### Computed densities of crystals of space group Cm that contain nitrogen

The following 9 crystals of space group Cm that contain nitrogen were calculated with SevenNet-0 in SevenNet. The table gives their densities. No calculation is needed for the mean atomic mass, which is fixed by the formula.

| crystal | density (g/cm³) | mean atomic mass (u) |
|---|---|---|
| Al4B4P7N | 2.71 | 23.9 |
| SiGeN2O | 3.68 | 28.9 |
| GaAl3N4 | 3.94 | 25.8 |
| Al3GaAs3N | 4.10 | 48.7 |
| YSc3AlN5 | 4.56 | 32.1 |
| AlGa3As3N | 4.89 | 59.4 |
| Y3Sc2AlN6 | 5.05 | 39.0 |
| Ga2InN3 | 6.26 | 49.4 |
| Ta2NbN3 | 12.50 | 82.8 |

The density ranges from 2.71 g/cm³ for Al4B4P7N to 12.50 g/cm³ for Ta2NbN3. Crystals with a higher density tend to have a higher mean atomic mass as well, though not without exception. Compare GaAl3N4 and SiGeN2O: the density is 3.94 g/cm³ for GaAl3N4 and 3.68 g/cm³ for SiGeN2O, so GaAl3N4 has the higher density. Its mean atomic mass is nevertheless lower, at 25.8 u against 28.9 u. With a volume per atom of 13.068 Å³, the atoms of SiGeN2O occupy more space than those of GaAl3N4, which need 10.886 Å³. This outweighs their larger mass and makes SiGeN2O the less dense crystal. Crystals that contain aluminium, 6 in total, average 4.21 g/cm³ in density, compared with 7.48 g/cm³ for the remaining ones.